**Calculated effective electron mass, elastic constant C44 and bulk modulus of crystals of space group I4/mmm**

PBEsol calculations in VASP give the effective electron mass, elastic constant C44 and bulk modulus shown below for 11 crystals of space group I4/mmm.

```
crystal	electron mass (mₑ)	C44 (GPa)	bulk modulus (GPa)
KCuO	0.5	8	34.5
Al2GaN3	0.5	270	253.4
Li2NiH4	0.4	7	35.1
Mg6CdO7	0.4	108	155.3
Cs2Rb2Br2O	0.4	4	13.8
Ba2SnO4	0.4	43	109.9
K2ZnH4	0.4	14	24.6
YSc2InN4	0.3	126	189.4
Y2GaN3	0.2	107	163.7
Ba4Sb2O	0.2	18	38.7
SnPb4Te5	0.1	15	45.2
```

Al2GaN3 shows the highest bulk modulus here (253.4 GPa), while Cs2Rb2Br2O shows the lowest (13.8 GPa). Broadly, a crystal with a higher elastic constant C44 also has a higher bulk modulus. One case against the tendency is K2ZnH4 versus Li2NiH4: elastic constant C44 14 GPa against 7 GPa, but bulk modulus 24.6 GPa against 35.1 GPa, so the bulk modulus of K2ZnH4 is lower.